Density, band gap and lattice parameter a of crystals of space group R-3m that contain antimony, calculated values

Below are 7 crystals of space group R-3m that contain antimony with their density, band gap and lattice parameter a. The values were calculated with r2SCAN+D4, using VASP.

```
crystal   density (g/cm³)  band gap (eV)  a (Å)
BiSbTe3               6.9           0.50  4.344
GaSb                  5.5           0.25  4.323
Sb2Te3                6.3           0.33  4.286
Sb2Te2Se              6.2           0.21  4.201
Sb2Se3                5.9           0.20  4.028
Sb2S3                 4.6           0.58  3.887
AlSb                  5.3           0.00  3.344
```

The lattice parameter a is largest for BiSbTe3 (4.344 Å) and smallest for AlSb (3.344 Å). Crystals with a higher density mostly have a larger lattice parameter a as well, though not without exceptions. Sb2Te2Se and GaSb go against this. The density of Sb2Te2Se is higher (6.2 g/cm³ against 5.5 g/cm³), but its lattice parameter a is smaller (4.201 Å against 4.323 Å).